This data set lists the maximum atomic spin moment and maximum gap near the Fermi level of 15 point defects in crystals that contain silicon. All values were calculated with HSE06@PBE in GPAW. Structures were taken as relaxed with PBEsol prior to the calculations reported here.

```
crystal    crystal structure                                     defect  max. spin moment of an atom (μB)  max. gap near the Fermi level (eV)
SiO2                  C222_1                                   4.17% As                             0.321                                2.49
Si3Ge3N8                  C2  N vacancy (site 3 of 4), cell of 27 atoms                             0.191                                1.58
CaSiO3                   P-1                  B-doped, cell of 30 atoms                             0.303                                4.45
Si2GeO6                   C2                 Bi-doped, cell of 36 atoms                             0.150                                3.50
Hf2SiGeO8                I-4           F interstitial, cell of 25 atoms                             0.252                                4.49
Si3N4                  I-43d                  C-doped, cell of 28 atoms                             0.221                                2.40
MgSiN2                Pna2_1                 Sb-doped, cell of 32 atoms                             0.138                                2.62
Si2SnO6                   C2                 Bi-doped, cell of 36 atoms                             0.140                                2.46
Ge2SiN4                   Pm  N vacancy (site 2 of 8), cell of 41 atoms                             0.170                                1.50
Si2GeN4               P2_1/m                 Se-doped, cell of 28 atoms                             0.186                                1.73
In2SiGeO7                 Cm                                   16.7% Mg                             0.180                                3.21
SiGeN2O                   Cc                  F-doped, cell of 30 atoms                             0.218                                2.13
SiSeS                     P1                                    12.5% P                             0.260                                1.60
Si3GeO8                  P-4                  B-doped, cell of 24 atoms                             0.271                                4.62
SiGeO4                C222_1                 Bi-doped, cell of 24 atoms                             0.173                                3.53
```

SiO2 with 4.17% As has the largest maximum atomic spin moment of all entries, at 0.321 μB. At the other end is Sb-doped MgSiN2, with 0.138 μB. The maximum atomic spin moment of a crystal here gives little indication of its maximum gap near the Fermi level. The N vacancy in Ge2SiN4 (0.170 μB) and Bi-doped SiGeO4 (0.173 μB) are almost matched in maximum atomic spin moment, yet their maximum gap near the Fermi level differs noticeably, at 1.50 eV and 3.53 eV respectively.